**Product of resistivity and mean free path and Drude plasma energy of crystals of two elements**

The table lists 6 crystals of two elements with their product of resistivity and mean free path and Drude plasma energy. All values were calculated with WC in Elk. Before these calculations, all structures had been relaxed with PBEsol.

```json
[
  {"crystal": "AlIr", "resistivity × mean free path (×10⁻¹⁶ Ω m²)": 23.2, "Drude plasma energy (eV)": 4.36},
  {"crystal": "AlCo", "resistivity × mean free path (×10⁻¹⁶ Ω m²)": 17.2, "Drude plasma energy (eV)": 4.02},
  {"crystal": "AlRh", "resistivity × mean free path (×10⁻¹⁶ Ω m²)": 16.9, "Drude plasma energy (eV)": 4.94},
  {"crystal": "GaCo", "resistivity × mean free path (×10⁻¹⁶ Ω m²)": 13.8, "Drude plasma energy (eV)": 4.25},
  {"crystal": "TaW", "resistivity × mean free path (×10⁻¹⁶ Ω m²)": 6.2, "Drude plasma energy (eV)": 8.23},
  {"crystal": "VW", "resistivity × mean free path (×10⁻¹⁶ Ω m²)": 5.9, "Drude plasma energy (eV)": 7.89}
]
```

The product of resistivity and mean free path is largest for AlIr (23.2 ×10⁻¹⁶ Ω m²) and smallest for VW (5.9 ×10⁻¹⁶ Ω m²). The Drude plasma energy and the product of resistivity and mean free path tend to move in opposite ways. A higher Drude plasma energy usually comes with a smaller product of resistivity and mean free path. AlCo and AlIr are a counterexample. With 4.36 eV against 4.02 eV, AlIr has the higher Drude plasma energy. But its product of resistivity and mean free path is larger: 23.2 ×10⁻¹⁶ Ω m², against 17.2 ×10⁻¹⁶ Ω m² for AlCo. Of the crystals here, 3 contain aluminium. For them the mean product of resistivity and mean free path is 19.1 ×10⁻¹⁶ Ω m², against 8.6 ×10⁻¹⁶ Ω m² for the others.